For 17 crystals that contain manganese, the table gives net spin moment per atom, volume per atom and density. The values come from PBEsol calculations that I run in Quantum ESPRESSO. The mean atomic mass is taken from the formula, not from the calculations.

| crystal | structure | net moment per atom (μB) | volume per atom (Å³) | mean atomic mass (u) | density (g/cm³) |
|---|---|---|---|---|---|
| Mn4Co4CN | P4/mmm | 1.44 | 10.268 | 48.2 | 7.787 |
| Mn3Cu3Sb2P | P3m1 | 1.43 | 16.602 | 70.0 | 7.001 |
| MnRuAs | P-62m | 1.31 | 14.297 | 77.0 | 8.941 |
| MnCo2Si | Heusler | 1.25 | 10.746 | 50.2 | 7.761 |
| Mn3Zn4W | P4/mmm | 1.16 | 13.272 | 76.3 | 9.543 |
| MnInNi2 | Heusler | 1.03 | 13.162 | 71.8 | 9.056 |
| MnFe4B2P | I4/mcm | 1.02 | 9.264 | 41.4 | 7.414 |
| MnFeNi9Pt | Amm2 | 1.01 | 11.059 | 69.5 | 10.437 |
| Mn2CoSb | F-43m | 1.00 | 12.846 | 72.6 | 9.390 |
| Mn2AsP | Pmc2_1 | 0.75 | 12.616 | 53.9 | 7.100 |
| MnP | Pnma | 0.62 | 11.063 | 43.0 | 6.447 |
| Mn2ZnS4 | spinel | 0.57 | 15.966 | 43.4 | 4.509 |
| MnNiAs2O6 | R3m | 0.50 | 11.806 | 35.9 | 5.056 |
| MnCoAg2O4 | P-3m1 | 0.28 | 10.929 | 49.2 | 7.475 |
| Mg2MnB6 | C2/m | 0.26 | 8.716 | 18.7 | 3.565 |
| NaMnO2 | C2/m | 0.00 | 10.763 | 27.5 | 4.240 |
| CaMnO3 | cubic perovskite | 0.00 | 10.182 | 28.6 | 4.665 |

Of all the crystals here, Mn3Cu3Sb2P comes out with the largest volume per atom (16.602 Å³), while Mg2MnB6 has the smallest (8.716 Å³). As a rule, though not a strict one, a crystal with a larger volume per atom also has a higher mean atomic mass. Against this tendency, Mn2ZnS4 has a larger volume per atom than MnFeNi9Pt (15.966 Å³ against 11.059 Å³) and yet a lower mean atomic mass (43.4 u against 69.5 u). Compare MnFeNi9Pt and MnP. Their volume per atom is nearly equal, 11.059 Å³ against 11.063 Å³, yet the mean atomic mass is 69.5 u for the one and 43.0 u for the other.